# Calculated values: outward shift of the neighbours and maximum shift of a host atom of point defects in crystals that contain indium

Calculation setup: PET-OMat-S, code UPET. The table gives outward shift of the neighbours and maximum shift of a host atom for 8 point defects in crystals that contain indium.

```
crystal      crystal structure                                                                              defect  mean outward shift of neighbours (Å)  max. shift of a host atom (Å)
Al3In2As3P2                R3m                          As-on-In antisite (next to 3 As and 1 P), cell of 30 atoms                                 -0.01                            0.0
Zr3AlIn2                P4/mmm                         Al-on-Zr antisite (next to 8 In and 4 Zr), cell of 24 atoms                                  0.00                            0.0
In2CdO4                 spinel                                                        Cd vacancy, cell of 27 atoms                                  0.11                            0.1
In3SbAs2                  P3m1                                  Sb-on-In antisite (next to 4 As), cell of 24 atoms                                  0.07                            0.1
AlIn3O6                     R3                                                 In-on-Al antisite, cell of 40 atoms                                  0.18                            0.2
ScInN2                  Pmc2_1                                                        Sc vacancy, cell of 31 atoms                                  0.22                            0.3
In2BAs3                   P3m1  As vacancy (next to 1 B), +3% biaxial strain in the (0001) plane, cell of 23 atoms                                  0.53                            0.5
Sc2GaInO6                   R3                                          Sc vacancy (site 1 of 2), cell of 39 atoms                                  0.20                            0.2
```

3 of the crystals contain aluminium. Their mean maximum shift of a host atom is 0.1 Å, compared with 0.2 Å for the rest. In most cases, the crystal with the larger outward shift of the neighbours also has the larger maximum shift of a host atom.